Table of change in volume per atom and distance to the site's neighbours for point defects in crystals that contain carbon

For each of 11 point defects in crystals that contain carbon, the following table gives the change in volume per atom and distance to the site's neighbours as calculated with SevenNet-0 in SevenNet.

```
crystal      crystal structure                      defect  change in volume (%)  mean distance to neighbours (Å)
Zr2InC                P6_3/mmc  Sn-doped, cell of 32 atoms                  -0.2                           3.2707
Si3Ge2SnC2                P3m1  Bi-doped, cell of 32 atoms                   3.8                           2.4982
TaWCN                     Pmm2                      25% Bi                   3.2                           2.4924
Hf2CO                     R-3m                       25% S                   4.9                           2.4074
HfC                  rock salt                     12.5% F                  -0.5                           2.3992
Zr2Ta5C7                  R-3m   B-doped, cell of 42 atoms                   0.4                           2.2913
Nb3CN2                   P-6m2  Hf-doped, cell of 24 atoms                   1.0                           2.2852
Nb5C2N3                     Cm  Hf-doped, cell of 30 atoms                   0.7                           2.2788
SiSn5C6                   P31m   N-doped, cell of 36 atoms                  -0.6                           2.1960
Ca3Hf3Al2C2              P-4m2                     8.33% W                  -1.1                           2.1728
Si7Ge2SnC6                  Pm                    14.3% Fe                  -2.8                           1.8389
```

At the upper end of the range of distance to the site's neighbours lies Sn-doped Zr2InC with 3.2707 Å, and at the lower end Si7Ge2SnC6 with 14.3% Fe with 1.8389 Å. Moving to entries with a larger change in volume per atom, one usually finds that the distance to the site's neighbours is larger as well. One deviation concerns Hf2CO with 25% S and Sn-doped Zr2InC, where the change in volume per atom is larger for Hf2CO with 25% S (4.9 %, compared with -0.2 % for Sn-doped Zr2InC) but the distance to the site's neighbours of Hf2CO with 25% S (2.4074 Å) is smaller than that of Sn-doped Zr2InC (3.2707 Å).